# Density of states near the Fermi level and work function of films with (111) faces

The table we put together listed the density of states near the Fermi level and work function of 13 films with (111) faces, all calculated with PBE in CP2K.

```
crystal      crystal structure                     film  DOS within 0.2 eV of the Fermi level (states/eV per atom)  work function (eV)
Cu3Pd2(111)                  –  10 Å, Pd at the surface                                                      0.399                 5.2
Cu3Ir2(111)                  –  10 Å, Ir at the surface                                                      0.830                 5.9
TiH2(111)             fluorite                    7.7 Å                                                      0.747                 4.1
Ti2Nb(111)                   –  14 Å, Nb at the surface                                                      1.656                 4.9
Nb(111)                    bcc                    6.7 Å                                                      1.023                 3.6
Pd(111)                    fcc                   15.9 Å                                                      2.261                 5.2
Ti(111)                      –  14 Å, Ti at the surface                                                      1.890                 4.5
NiSi2(111)                   –  12 Å, Si at the surface                                                      0.321                 4.5
Ti2Ta(111)                   –  14 Å, Ta at the surface                                                      1.644                 5.2
Ru(111)                    fcc                   10.9 Å                                                      1.304                 5.0
Cu(111)                      –  10 Å, Cu at the surface                                                      0.327                 5.0
Ta(111)                    bcc                   10.5 Å                                                      1.152                 3.9
La3Ga(111)          Cu3Au type                   11.4 Å                                                      1.126                 3.0
```

For density of states near the Fermi level, the range ran from 0.321 states/eV per atom for NiSi2(111) up to 2.261 states/eV per atom for Pd(111). Between density of states near the Fermi level and work function we found no clear relation in this table. The 3 crystals that contain copper had a mean density of states near the Fermi level of 0.519 states/eV per atom, compared with 1.312 states/eV per atom for the others.